**Crystals that contain nickel compared by mean nearest-neighbour distance and density**

The table below lists the mean nearest-neighbour distance and density of 10 crystals that contain nickel, as calculated with SevenNet-0 in SevenNet 0.13.0. The mean atomic mass is not a result of the calculations. It follows directly from the chemical formula.

| crystal | structure | mean atomic mass (u) | mean nearest-neighbour distance (Å) | density (g/cm³) |
|---|---|---|---|---|
| CaMgNi4O8 | I-4 | 31 | 1.942 | 4.61 |
| Ti2ZnNiO6 | R3 | 32 | 1.917 | 4.99 |
| Al3Ni2 | P4/mmm | 40 | 2.525 | 5.10 |
| Y3Ni6Si2 | Im-3m | 61 | 2.525 | 6.62 |
| Al4Co2NiPt | Amm2 | 60 | 2.495 | 7.92 |
| NiRuSiGe | P4mm | 65 | 2.505 | 8.51 |
| Nb7Ni6 | R-3m | 77 | 2.559 | 8.70 |
| FeNi6Cu | Cmmm | 59 | 2.490 | 8.89 |
| Co3Ni4Sn4 | P3m1 | 81 | 2.512 | 9.12 |
| Ni2CuPt12 | I4/m | 168 | 2.702 | 18.72 |

Looking down the column for mean nearest-neighbour distance, we find the largest value for Ni2CuPt12 (2.702 Å) and the smallest for Ti2ZnNiO6 (1.917 Å). On the whole, the mean atomic mass is higher where the mean nearest-neighbour distance is larger, though the tendency is not without exceptions. An exception is Al3Ni2: its mean nearest-neighbour distance is larger than that of NiRuSiGe (2.525 Å against 2.505 Å), yet its mean atomic mass is lower (40 u against 65 u). It should be borne in mind that such calculations say nothing about whether each of these crystals can be prepared. Some are known only on paper.